This table collects the formation energy and density of states near the Fermi level of 10 crystals that contain iron. The values come from PBEsol calculations carried out in Quantum ESPRESSO. The mean atomic mass follows directly from each formula and is not a calculated quantity.

\begin{tabular}{lrrr}
\hline
crystal & formation energy (eV/atom) & DOS within 0.2 eV of the Fermi level (states/eV per atom) & mean atomic mass (u) \\
\hline
MnFeCo6 (P4/mmm) & 0.070 & 1.486 & 58.0 \\
FeNiSe2 (P-3m1) & -0.186 & 1.053 & 68.1 \\
Fe3Ni2 (C2/m) & 0.022 & 1.045 & 57.0 \\
Fe2NiPd (P3m1) & 0.083 & 0.963 & 69.2 \\
MnFeNi3Pd3 (Pmm2) & -0.084 & 0.701 & 75.8 \\
Fe2SiP (Pmc2\_1) & -0.615 & 0.685 & 42.7 \\
Fe4Co3Pd (P4/mmm) & -0.024 & 0.633 & 63.3 \\
SrZrFe2O6 (P4/mmm) & -2.094 & 0.497 & 38.7 \\
TaFePb2O6 (P4/mmm) & -1.831 & 0.295 & 74.7 \\
Ca2FeCl2O2 (I4/mmm) & -2.197 & 0.248 & 34.1 \\
\hline
\end{tabular}

Of all entries, MnFeCo6 has the highest density of states near the Fermi level, at 1.486 states/eV per atom. Ca2FeCl2O2 has the lowest, at 0.248 states/eV per atom. Where the density of states near the Fermi level is higher, the formation energy is mostly higher too. Compare FeNiSe2 and Fe2NiPd. The density of states near the Fermi level is higher for FeNiSe2 (1.053 states/eV per atom) than for Fe2NiPd (0.963 states/eV per atom), while the formation energy is lower for FeNiSe2 (−0.186 eV/atom) than for Fe2NiPd (0.083 eV/atom). Averaged over the 3 crystals that contain oxygen, the density of states near the Fermi level is 0.347 states/eV per atom. The remaining crystals average 0.938 states/eV per atom.